The table lists ionisation energy and band gap for 13 films that contain silicon, all calculated with PBE in SIESTA 5.4.2. Geometries: taken from a prior relaxation with PBEsol.

```
crystal          crystal structure             film  ionisation energy (eV)  band gap (eV)
SiCO4(110)                  C222_1           13.3 Å                     8.5            2.9
WSiO4(110)                  I4_1md            6.5 Å                     4.7            0.3
HfSiO4(110)               I4_1/amd            7.0 Å                     7.7            4.3
SiGeSn(11-20)                 P3m1  6.2 Å, H-capped                     4.7            1.5
Mg6SiGe2(001)                 Immm           13.5 Å                     3.6            0.5
SnSiO4(010)                   Cmmm            9.7 Å                     6.9            1.3
SiGe(010)                     Imm2  6.5 Å, H-capped                     4.6            0.8
SrCaSi(001)                   Pnma            9.0 Å                     1.6            0.6
ZrSiC2(11-20)                  R3m            8.2 Å                     3.4            0.8
Si2Ge3Sn(11-20)               P3m1  8.1 Å, H-capped                     4.5            1.3
Si5C(100)                    I-4m2  3.6 Å, H-capped                     4.4            1.0
TiSiC2(11-20)                  R3m            6.3 Å                     3.9            0.7
SiGe2Sn(11-20)                 R3m  8.2 Å, H-capped                     4.5            1.2
```

In crystals whose ionisation energy is higher, the band gap is mostly larger. Against the trend, WSiO4(110) has a band gap of 0.3 eV, smaller than the 0.8 eV of ZrSiC2(11-20), even though its ionisation energy of 4.7 eV is higher than the 3.4 eV of ZrSiC2(11-20).